Density, band gap and density of states near the Fermi level, computed for crystals that contain oxygen

The following table gives density, band gap and density of states near the Fermi level for 10 crystals that contain oxygen, as calculated by Quantum ESPRESSO at the PBEsol level. The mean atomic mass is not a calculated result. It follows from the chemical formula.

| crystal | structure | density (g/cm³) | mean atomic mass (u) | band gap (eV) | DOS within 0.2 eV of the Fermi level (states/eV per atom) |
|---|---|---|---|---|---|
| GaTlSeO | Pmm2 | 6.9 | 92.3 | 0.0 | 0.2 |
| NbSiGeO6 | P2 | 3.1 | 32.2 | 0.0 | 0.3 |
| TlAuO2 | R-3m | 12.7 | 108.3 | 0.0 | 0.3 |
| MoPbO3 | cubic perovskite | 9.3 | 70.2 | 0.0 | 0.4 |
| Mn3ZnO4 | R-3m | 6.0 | 36.8 | 0.0 | 0.4 |
| MgFeO2 | P4/mmm | 4.7 | 28.0 | 0.0 | 0.4 |
| In3AgO2 | R-3m | 6.4 | 80.7 | 0.0 | 0.4 |
| VInO3 | R3c | 6.4 | 42.8 | 0.0 | 0.6 |
| TiNbO4 | P-4m2 | 5.6 | 34.1 | 0.0 | 0.7 |
| NaZnO4 | P2/m | 3.9 | 25.4 | 0.0 | 0.7 |

Mean atomic mass and density tend to rise together across the table. The tendency does not hold for GaTlSeO compared with MoPbO3. Although GaTlSeO has the higher mean atomic mass (92.3 u, against 70.2 u for MoPbO3), its density of 6.9 g/cm³ is lower than the 9.3 g/cm³ of MoPbO3. The lower density of GaTlSeO relative to MoPbO3, despite heavier atoms, follows from its larger volume per atom (22.14 Å³ against 12.53 Å³). Density: maximum 12.7 g/cm³ for TlAuO2, minimum 3.1 g/cm³ for NbSiGeO6.

Band gaps from PBEsol generally underestimate measured values.